Table of transverse speed of sound, band gap, formation energy and elastic constant C12 for crystals of three elements

For 8 crystals of three elements, the table gives the transverse speed of sound, band gap, formation energy and elastic constant C12 as calculated with PBE in GPAW 26.7.0.

```
crystal,structure,transverse speed of sound (km/s),band gap (eV),formation energy (eV/atom),C12 (GPa)
ZrHfC2,P4/mmm,4.26,0.00,-0.9639,136
ZrCoP,half-Heusler,3.58,1.30,-0.9967,106
BaRuO3,cubic perovskite,3.48,0.00,-1.7192,91
NbCoRu2,P4/mmm,3.39,0.00,-0.1496,198
Sr4Sb2O,I4/mmm,2.45,1.03,-1.5715,20
GaInS3,R32,2.39,0.17,-0.5138,73
BaPbF4,R-3m,1.92,4.67,-3.1012,45
BaAuBi,P6_3/mmc,1.54,0.00,-0.8202,42
```

In general, the transverse speed of sound is higher for crystals whose elastic constant C12 is higher. Against this tendency, NbCoRu2 has a higher elastic constant C12 than ZrCoP (198 GPa and 106 GPa) and still a lower transverse speed of sound (3.39 km/s and 3.58 km/s). NbCoRu2 has the highest elastic constant C12 in the table (198 GPa), and Sr4Sb2O has the lowest elastic constant C12 (20 GPa).